**Crystals that contain antimony: mean nearest-neighbour distance and density**

Calculations with PET-OMAD-S+D3(BJ) in UPET gave the mean nearest-neighbour distance and density of the 10 crystals that contain antimony listed here.

| crystal | structure | mean nearest-neighbour distance (Å) | density (g/cm³) |
|---|---|---|---|
| Sb2TeSe2 | R3m | 2.88 | 6.67 |
| AlIn4Sb3As2 | R3m | 2.66 | 5.58 |
| AlGa5Sb6 | P3m1 | 2.62 | 5.54 |
| AlGa2Sb3 | C222_1 | 2.62 | 5.30 |
| GaIn2Sb3 | Imm2 | 2.68 | 5.88 |
| Ga3SbAsP | Imm2 | 2.43 | 5.30 |
| Bi2Sb2Te3Se3 | Cm | 2.95 | 7.57 |
| GaInSbP | P3m1 | 2.45 | 5.39 |
| Al5InSb6 | P3m1 | 2.65 | 4.68 |
| Sb4Te3Se3 | C2/m | 2.86 | 6.75 |

The largest mean nearest-neighbour distance was calculated for Bi2Sb2Te3Se3, at 2.95 Å, and the smallest mean nearest-neighbour distance for Ga3SbAsP, at 2.43 Å. A higher density mostly went together with a larger mean nearest-neighbour distance. An exception was GaInSbP: its density of 5.39 g/cm³ was higher than the 4.68 g/cm³ of Al5InSb6, yet its mean nearest-neighbour distance, 2.45 Å, was smaller than that of Al5InSb6, 2.65 Å.